For 8 crystals that contain lithium, minimum optical phonon frequency, bulk modulus and transverse speed of sound were calculated with SevenNet-l3i5, using SevenNet.

| crystal | structure | min. optical phonon at Γ (cm⁻¹) | bulk modulus (GPa) | transverse speed of sound (km/s) |
|---|---|---|---|---|
| KLiTa2O6 | Cmmm | −210.1 | 135.8 | 3.865 |
| LiNi2Si | P6_3/mmc | 89.3 | 128.8 | 3.203 |
| CaLi2Mn3O8 | R-3m | 70.5 | 79.6 | 3.502 |
| Li2TaNbS6 | R-3 | −80.0 | 55.9 | 2.711 |
| LiBSe2 | P3m1 | 81.9 | 48.5 | 1.802 |
| Na4LiF5 | R-3m | 75.6 | 47.0 | 3.107 |
| NaLiY2Se4 | Cm | 63.9 | 38.9 | 2.273 |
| LiNbS3 | R-3 | 76.0 | 35.7 | 2.177 |

KLiTa2O6 has the highest bulk modulus in the table, 135.8 GPa, and LiNbS3 the lowest, 35.7 GPa. A higher transverse speed of sound is mostly found in crystals whose bulk modulus is higher. LiBSe2 does not fit this trend. Its bulk modulus is higher than that of NaLiY2Se4 (48.5 GPa against 38.9 GPa), yet its transverse speed of sound is lower (1.802 km/s against 2.273 km/s).

A negative frequency in the table marks an imaginary mode. Such a mode means the structure is unstable as given.